Gap between filled and empty levels and maximum shift of a host atom for a set of selenium vacancies

This table gives the gap between filled and empty levels and maximum shift of a host atom for 7 selenium vacancies. The values come from calculations with rVV10, done in the unnamed plane-wave code.

```
crystal,crystal structure,defect,gap between filled and empty levels (eV),max. shift of a host atom (Å)
PtSn3Se8,P-3m1,"Se vacancy (site 4 of 4), cell of 35 atoms",0.000,0.57
HfIn2Se3,P2_1/m,"Se vacancy (1-fold site), cell of 47 atoms",0.000,0.45
Hf5Se9S,P3m1,"Se vacancy (site 3 of 9), cell of 44 atoms",0.000,0.35
W4Te3Se5,Cm,"Se vacancy (site 3 of 5), cell of 23 atoms",0.403,0.19
GeSb2Se4,R3m,"Se vacancy (site 2 of 4), cell of 27 atoms",0.329,0.14
WSe2,P6_3/mmc,"Se vacancy, cell of 23 atoms",0.532,0.11
W3MoTeSe7,Cm,"Se vacancy (site 3 of 7), cell of 23 atoms",0.504,0.10
```

The 3 crystals that contain tungsten have a mean gap between filled and empty levels of 0.480 eV. For the others, the mean is 0.082 eV. The gap between filled and empty levels and the maximum shift of a host atom tend to move in opposite directions. Where the gap between filled and empty levels is larger, the maximum shift of a host atom is mostly smaller. The Se vacancy in W4Te3Se5 and the Se vacancy in GeSb2Se4 go against this tendency. The gap between filled and empty levels of the Se vacancy in W4Te3Se5 is larger, 0.403 eV against 0.329 eV. Yet its maximum shift of a host atom is larger, 0.19 Å against 0.14 Å.